Here are 12 oxygen interstitials, each with its gap between filled and empty levels and maximum shift of a host atom. The numbers come from calculations with PBE+D3(BJ), run in VASP.

```
crystal     crystal structure                                                                    defect  gap between filled and empty levels (eV)  max. shift of a host atom (Å)
Te                     P3_221                                          O interstitial, cell of 28 atoms                                     0.023                           0.42
BiSb3Se6                  R3m                                          O interstitial, cell of 31 atoms                                     0.212                           0.52
ZrSnSe2S2                  Pm                                          O interstitial, cell of 25 atoms                                     0.303                           1.32
W2SeS3                   P3m1                                          O interstitial, cell of 37 atoms                                     0.361                           1.64
ZrSe2               CdI2 type                                          O interstitial, cell of 28 atoms                                     0.364                           0.96
WS2                  P6_3/mmc  O interstitial, +2% biaxial strain in the (0001) plane, cell of 25 atoms                                     0.513                           0.30
HfSe2               CdI2 type                                          O interstitial, cell of 28 atoms                                     0.545                           0.97
WMoSe4                  P-6m2                                          O interstitial, cell of 25 atoms                                     0.697                           0.36
WSe2                 P6_3/mmc                                          O interstitial, cell of 25 atoms                                     0.776                           0.10
MgZn2Sn3O6                 Pm                                          O interstitial, cell of 25 atoms                                     1.227                           1.71
Al2AsPO8                 P222                                          O interstitial, cell of 25 atoms                                     3.258                           1.07
MgCl2                    R-3m  O interstitial, +2% biaxial strain in the (0001) plane, cell of 37 atoms                                     3.693                           0.78
```

At the top of the gap between filled and empty levels scale sits the O interstitial in MgCl2, with 3.693 eV. At the bottom sits the O interstitial in Te, with 0.023 eV. For this set of crystals, the maximum shift of a host atom does not track the gap between filled and empty levels. The gap between filled and empty levels of the O interstitial in W2SeS3 is 0.361 eV, and that of the O interstitial in ZrSe2 is 0.364 eV. These are nearly the same. The maximum shift of a host atom, 1.64 Å against 0.96 Å, is clearly not.